Calculations with PBEsol in Quantum ESPRESSO give the minimum direct gaps shown here. The set holds 6 crystals of space group Pnnm that contain oxygen. Unlike the other values, the mean atomic mass is not computed. It is read off the formula.

\begin{tabular}{lrr}
\hline
crystal & minimum direct gap (eV) & mean atomic mass (u) \\
\hline
Bi2SO2 & 1.100 & 96.40 \\
LaAuO2 & 2.153 & 91.97 \\
PtO2 & 0.891 & 75.69 \\
AlGaCu2O4 & 1.487 & 35.97 \\
Al2SiO5 & 4.889 & 20.26 \\
AlHO2 & 6.054 & 15.00 \\
\hline
\end{tabular}

AlHO2 has the largest minimum direct gap in the table, at 6.054 eV. PtO2 has the smallest minimum direct gap, at 0.891 eV. Look at minimum direct gap and mean atomic mass side by side. A larger minimum direct gap usually comes with a lower mean atomic mass. Bi2SO2 goes against this. Its minimum direct gap is larger than that of PtO2, 1.100 eV against 0.891 eV. Yet its mean atomic mass is higher: 96.40 u against 75.69 u. Of the crystals listed, 3 contain aluminium. On average their minimum direct gap is 4.143 eV, against 1.381 eV for the rest.